Crystals with the bcc structure: density of states near the Fermi level and lattice parameter a

The table lists the density of states near the Fermi level and lattice parameter a of 6 crystals with the bcc structure. All values were calculated with PBE+D3(BJ) in VASP 6.6.1.

| crystal | DOS within 0.2 eV of the Fermi level (states/eV per atom) | a (Å) |
|---|---|---|
| Ag | 0.28 | 3.2384 |
| Sb | 0.60 | 3.7243 |
| Sn | 0.57 | 3.7433 |
| Tl | 0.46 | 3.8916 |
| Bi | 0.64 | 3.9158 |
| K | 0.73 | 5.1629 |

Of all crystals listed, K has the highest density of states near the Fermi level (0.73 states/eV per atom). Ag has the lowest density of states near the Fermi level (0.28 states/eV per atom). Sorting by density of states near the Fermi level roughly sorts the crystals by lattice parameter a as well. Where the density of states near the Fermi level is higher, the lattice parameter a is usually larger. An example against the trend is Sb. Its density of states near the Fermi level of 0.60 states/eV per atom exceeds the 0.46 states/eV per atom of Tl. Its lattice parameter a of 3.7243 Å is nonetheless smaller than that of Tl, which is 3.8916 Å.